Calculated lattice parameter c and lattice parameter b of crystals of space group P-1 that contain selenium

For 9 crystals of space group P-1 that contain selenium, the table gives the lattice parameter c and lattice parameter b as we calculate them with PBEsol, using GPAW 26.7.0. We take the mean atomic mass from the formula, not from the calculations.

| crystal | c (Å) | b (Å) | mean atomic mass (u) |
|---|---|---|---|
| TiSnSe4O12 | 8.520 | 6.730 | 37 |
| Na2SnSe3 | 8.315 | 6.934 | 67 |
| K2SnSe3 | 8.649 | 7.541 | 72 |
| Rh2SbSe8 | 6.213 | 6.156 | 87 |
| RhSb2Se8 | 6.587 | 6.269 | 89 |
| WSe3 | 9.340 | 6.268 | 105 |
| Tl2SiSe3 | 8.400 | 6.569 | 112 |
| WSnTe2Se2 | 7.921 | 7.725 | 119 |
| Tl2SnSe3 | 7.952 | 7.136 | 127 |

Rh2SbSe8 gives the smallest lattice parameter b we find in this table, 6.156 Å, while WSnTe2Se2 gives the largest lattice parameter b, 7.725 Å. We find no clear link between lattice parameter b and mean atomic mass here. The mean lattice parameter b comes to 7.213 Å for the 5 crystals that contain tin and to 6.316 Å for the others.